Band gap and electron affinity calculated for films that contain mercury

The following table summarizes the band gap and electron affinity of 14 films that contain mercury, as calculated with Quantum ESPRESSO 7.5 at the PBEsol level.

| crystal | crystal structure | film | band gap (eV) | electron affinity (eV) |
|---|---|---|---|---|
| MgHgO2(11-20) | P3m1 | 10.1 Å | 0.5 | 5.992 |
| Hg3SeS2(110) | – | 12 Å, Se at the surface | 0.3 | 4.972 |
| CdHg2Te3(010) | Imm2 | 20.8 Å | 0.3 | 4.677 |
| Cd2HgSeS2(11-20) | P3m1 | 8.4 Å | 1.2 | 4.533 |
| Cd3Hg2Se5(100) | I-4m2 | 6.5 Å | 1.0 | 4.427 |
| Hg5Te4Se(010) | Cm | 9.1 Å | 0.6 | 4.377 |
| Zn3Hg2SeS4(11-20) | R3m | 7.9 Å | 1.6 | 4.370 |
| Hg3Te2Se(11-20) | P3m1 | 6.8 Å | 0.7 | 4.329 |
| ZnCdHgSe3(11-20) | P3m1 | 6.3 Å | 1.2 | 4.293 |
| MgHg4Te5(100) | I-4m2 | 6.9 Å | 0.7 | 4.153 |
| Zn3Hg2Te5(100) | I-4m2 | 6.6 Å | 1.0 | 3.948 |
| Be3HgSe2S2(11-20) | R3m | 7.3 Å | 1.7 | 3.858 |
| ZnHg4Te5(11-20) | R3m | 4.5 Å | 1.4 | 3.644 |
| MgZnHgTe3(100) | Imm2 | 4.5 Å | 1.7 | 3.579 |

The electron affinity of Hg5Te4Se(010) and ZnCdHgSe3(11-20) is almost the same (4.377 eV and 4.293 eV), but their band gap differs clearly (0.6 eV and 1.2 eV). A larger electron affinity is generally accompanied by a smaller band gap, although the trend is not strict. This tendency does not hold for Cd2HgSeS2(11-20) and Hg3Te2Se(11-20). Although Cd2HgSeS2(11-20) has the larger electron affinity of the two (4.533 eV against 4.329 eV), its band gap, 1.2 eV, is larger than that of Hg3Te2Se(11-20), 0.7 eV. The trend is not followed by Zn3Hg2SeS4(11-20) and Zn3Hg2Te5(100) either. With 4.370 eV, Zn3Hg2SeS4(11-20) has the larger electron affinity of the two (compared with 3.948 eV for Zn3Hg2Te5(100)), but its band gap of 1.6 eV is larger than that of Zn3Hg2Te5(100), 1.0 eV. When the crystals are grouped, the 5 that contain zinc show a mean band gap of 1.4 eV, while the remainder show 0.8 eV.